**Crystals of space group P2: lattice parameter b and lattice parameter a**

Below are 12 crystals of space group P2. The columns give their lattice parameter b and lattice parameter a. These values come from rigid-ion Morse calculations in LAMMPS. Mean atomic mass is taken from the formula. It is not part of the computed results.

| crystal | b (Å) | mean atomic mass (u) | a (Å) |
|---|---|---|---|
| Si2GeSn3O12 | 5.4859 | 37.6 | 5.89 |
| SiGeO4 | 5.1255 | 27.5 | 5.66 |
| Li2ZnGe2O6 | 6.0732 | 29.1 | 5.57 |
| Zr2TiSi3O12 | 5.9061 | 28.1 | 5.47 |
| Li2ZnSiGeO6 | 5.9870 | 25.1 | 5.39 |
| ZrTiGe2O8 | 5.3234 | 34.4 | 5.33 |
| SiGeSnO6 | 6.1311 | 35.0 | 5.30 |
| GeSn3O8 | 5.6173 | 46.4 | 4.68 |
| SiSn3O8 | 5.5969 | 42.7 | 4.65 |
| ZrTi3O8 | 5.5786 | 30.2 | 4.65 |
| SiGe2SnO8 | 5.4827 | 35.0 | 4.52 |
| SiGe3O8 | 5.3292 | 31.2 | 4.38 |

In this table, the lattice parameter b and the lattice parameter a show no clear relation. The lattice parameter b hardly differs between Si2GeSn3O12 and SiGe2SnO8. It is 5.4859 Å and 5.4827 Å. The lattice parameter a is clearly different, at 5.89 Å and 4.52 Å.

Not all of these crystals are known to be makeable. Calculations like these cannot decide that. Some exist only on paper.